# Table of minimum direct gaps for crystals that contain indium

For 13 crystals that contain indium, the minimum direct gaps were calculated with HSE03 using VASP 6.6.1. The results are given in the table. All crystal structures were relaxed beforehand with r2SCAN. The mean atomic mass is not a calculated result but follows directly from the chemical formula.

| crystal | structure | mean atomic mass (u) | minimum direct gap (eV) |
|---|---|---|---|
| InSb | wurtzite | 118.3 | 0.176 |
| Ga3InSb4 | P3m1 | 101.4 | 0.159 |
| In6As5P | P3m1 | 91.2 | 0.396 |
| Ga3InAs4 | P3m1 | 78.0 | 0.558 |
| GaIn4AsP4 | R3m | 72.8 | 0.717 |
| GaIn3N4 | Pc | 58.8 | 0.886 |
| Ga3InP4 | P3m1 | 56.0 | 1.306 |
| AlIn3N4 | Pc | 53.4 | 1.288 |
| AlGaInP3 | P3m1 | 50.7 | 1.792 |
| AlGa2InP4 | Cm | 50.6 | 1.791 |
| Ga3InN4 | P3m1 | 47.5 | 1.176 |
| GaInO3 | Pnma | 46.5 | 3.154 |
| Sc3InN4 | I4/mmm | 38.2 | 1.587 |

Among the listed crystals, the minimum direct gap is largest for GaInO3 (3.154 eV) and smallest for Ga3InSb4 (0.159 eV). For most pairs of crystals in the table, the one with the larger minimum direct gap has the lower mean atomic mass. An exception is Ga3InP4: its minimum direct gap is larger than that of Ga3InN4 (1.306 eV against 1.176 eV), yet its mean atomic mass is higher (56.0 u against 47.5 u). The mean minimum direct gap is 0.557 eV over the 3 entries that contain arsenic and 1.331 eV over all other entries.